### Data set: films with (11-20) faces that contain phosphorus and their band gap and electron affinity

Each row of the table is one of 7 films with (11-20) faces that contain phosphorus. The columns give band gap and electron affinity, calculated with WC and the program GPAW. The geometries used here come from an earlier relaxation with PBE.

```
crystal,crystal structure,film,band gap (eV),electron affinity (eV)
Ga2AsP(11-20),R3m,6.0 Å,0.4,4.9
GaIn2SbP2(11-20),P3m1,6.4 Å,0.5,4.6
AlGaPN(11-20),R3m,7.1 Å,0.9,4.5
In2AsP(11-20),P3m1,6.4 Å,1.1,4.2
GaP(11-20),wurtzite,5.8 Å,1.1,4.5
AlGaInP3(11-20),P3m1,8.0 Å,1.4,4.1
Ga3SbAsP(11-20),P3m1,4.1 Å,1.4,3.8
```

Compare any two crystals in the table. In most cases, the one with the larger band gap has the smaller electron affinity. The largest electron affinity in the table belongs to Ga2AsP(11-20), at 4.9 eV. The smallest belongs to Ga3SbAsP(11-20), at 3.8 eV.